## Calculated linear thermal expansion coefficient at 300 K and maximum zone-centre phonon frequency without LO shift for crystals of space group I-42d

For 12 crystals of space group I-42d, the linear thermal expansion coefficient at 300 K and maximum zone-centre phonon frequency without LO shift were calculated with PET-OMAD-S using UPET, and the results are given below.

<table>
<tr><th>crystal</th><th>linear thermal expansion at 300 K (×10⁻⁶/K)</th><th>max. phonon at Γ, no LO shift (cm⁻¹)</th></tr>
<tr><td>Al2AsP</td><td>3.11</td><td>419.4</td></tr>
<tr><td>In2AsP</td><td>3.80</td><td>317.9</td></tr>
<tr><td>Ga2AsP</td><td>3.94</td><td>358.8</td></tr>
<tr><td>ZnGeP2</td><td>4.68</td><td>385.0</td></tr>
<tr><td>GaAlSb2</td><td>5.62</td><td>314.6</td></tr>
<tr><td>LiPN2</td><td>6.20</td><td>1024.9</td></tr>
<tr><td>CuPN2</td><td>7.07</td><td>959.3</td></tr>
<tr><td>CuBTe2</td><td>7.30</td><td>541.0</td></tr>
<tr><td>ZnGeAs2</td><td>7.42</td><td>266.1</td></tr>
<tr><td>BeSnSb2</td><td>8.11</td><td>488.8</td></tr>
<tr><td>LiAlTe2</td><td>12.71</td><td>337.2</td></tr>
<tr><td>LiGaTe2</td><td>16.65</td><td>325.4</td></tr>
</table>

Comparing the linear thermal expansion coefficient at 300 K with the maximum zone-centre phonon frequency without LO shift across the table reveals no clear pattern. Each step down the group in the series Al2AsP 419.4 cm⁻¹, Ga2AsP 358.8 cm⁻¹, In2AsP 317.9 cm⁻¹ leads to a lower maximum zone-centre phonon frequency without LO shift. The highest maximum zone-centre phonon frequency without LO shift belongs to LiPN2, at 1024.9 cm⁻¹, while ZnGeAs2 has the lowest, at 266.1 cm⁻¹.